The table below gives the density of states near the Fermi level and substitution energy of 6 point defects in crystals that contain silicon, calculated with SG4 in VASP 6.6.1.

| crystal | crystal structure | defect | DOS within 0.4 eV of the Fermi level (states/eV per atom) | substitution energy (eV) |
|---|---|---|---|---|
| Nb3Si | Pm-3n | Hf-doped, cell of 32 atoms | 1.065 | 0.36 |
| ZrNi2Si2 | I4/mmm | Hf-doped, cell of 25 atoms | 0.599 | 0.32 |
| Si7Ge | R-3m | Sb-doped, cell of 32 atoms | 0.448 | 0.36 |
| NiSi | P2_13 | Sn-doped, cell of 32 atoms | 0.371 | 1.53 |
| WSi2 | I4/mmm | Ce-doped, cell of 27 atoms | 0.347 | 3.72 |
| FeSi | CsCl type | Ga-doped, cell of 32 atoms | 0.275 | 0.76 |

Crystals with a higher substitution energy tend, on the whole, to have a lower density of states near the Fermi level. Hf-doped Nb3Si and Hf-doped ZrNi2Si2 illustrate an exception: the substitution energy of Hf-doped Nb3Si (0.36 eV) is higher than that of Hf-doped ZrNi2Si2 (0.32 eV), but the density of states near the Fermi level of Hf-doped Nb3Si (1.065 states/eV per atom) is higher than that of Hf-doped ZrNi2Si2 (0.599 states/eV per atom). In terms of substitution energy, Ce-doped WSi2 (3.72 eV) and Hf-doped ZrNi2Si2 (0.32 eV) mark the two ends of the range. Each defect is neutral, and the energies given correspond to exchange of atoms with the pure elements.